Consider the 9 films that contain platinum in the table below, whose maximum atomic spin moment and density of states near the Fermi level have been obtained from WC calculations run in SIESTA 5.4.2. Before these calculations, the structures were relaxed with PBEsol, a different method.

| crystal | crystal structure | film | max. spin moment of an atom (μB) | DOS within 0.2 eV of the Fermi level (states/eV per atom) |
|---|---|---|---|---|
| CrPtTe2(11-20) | P-3m1 | 4.2 Å | 3.227 | 0.494 |
| FePt(110) | P4/mmm | 11.4 Å | 3.167 | 0.872 |
| Fe2CoPt(001) | Cmcm | 8.1 Å | 3.118 | 0.761 |
| Fe2PdPt(110) | Pmmm | 6.5 Å | 3.097 | 0.826 |
| Fe2Ni3Pt(110) | P4/mmm | 7.3 Å | 3.071 | 1.094 |
| Fe2NiPt(110) | Pmmm | 8.5 Å | 2.992 | 0.840 |
| Fe3Pt(111) | Cu3Au type | 10.6 Å | 2.926 | 1.161 |
| NiPt2(0001) | CdI2 type | 12.9 Å | 0.918 | 1.495 |
| NiPt(110) | P4/mmm | 7.6 Å | 0.788 | 1.607 |

If we order the crystals by maximum atomic spin moment, the density of states near the Fermi level mostly decreases along the list, so a larger maximum atomic spin moment tends to come with a lower density of states near the Fermi level. One exception is FePt(110) compared with Fe2PdPt(110). Its maximum atomic spin moment of 3.167 μB exceeds the 3.097 μB of Fe2PdPt(110), while its density of states near the Fermi level of 0.872 states/eV per atom is higher than the 0.826 states/eV per atom of Fe2PdPt(110). The maximum atomic spin moment ranges from 0.788 μB for NiPt(110) up to 3.227 μB for CrPtTe2(11-20).